# Calculated effective electron mass and minimum direct gap of crystals of space group P-3m1

Below are the effective electron mass and minimum direct gap of 7 crystals of space group P-3m1. All values come from WC calculations run in GPAW 26.7.0. The crystal structures were relaxed beforehand with PBEsol.

| crystal | electron mass (mₑ) | minimum direct gap (eV) |
|---|---|---|
| Sr2NiPtO6 | 1.238 | 1.1 |
| CaBe2N2 | 0.641 | 2.8 |
| MgBe2N2 | 0.494 | 5.1 |
| ScInN2 | 0.390 | 1.1 |
| K2PdC2 | 0.366 | 1.4 |
| ZnBe2N2 | 0.325 | 3.6 |
| Be2CdN2 | 0.218 | 1.6 |

Splitting the table gives a mean minimum direct gap of 3.3 eV for the 4 crystals that contain beryllium and 1.2 eV for all others. Within this table, the effective electron mass does not follow the minimum direct gap in any clear way.